### Calculated Young's modulus and Debye temperature for crystals of space group P4/nmm

Each row is one of 7 crystals of space group P4/nmm. The Young's modulus and Debye temperature come from calculations with PBEsol. The program was the unnamed code.

| crystal | Young's modulus (GPa) | elastic Debye temperature (K) |
|---|---|---|
| TiV2N | 234 | 569.80 |
| TaSiP | 281 | 475.69 |
| TiWN | 281 | 444.39 |
| TaSN | 205 | 396.81 |
| NaZnP | 72 | 352.88 |
| LaRuC | 88 | 268.92 |
| LaAuSb2 | 89 | 214.49 |

Crystals with a higher Young's modulus tend to have a higher Debye temperature as well. The rule is not strict. LaAuSb2 is an exception. Its Young's modulus is higher than that of NaZnP (89 GPa against 72 GPa). Yet its Debye temperature is lower: 214.49 K against 352.88 K.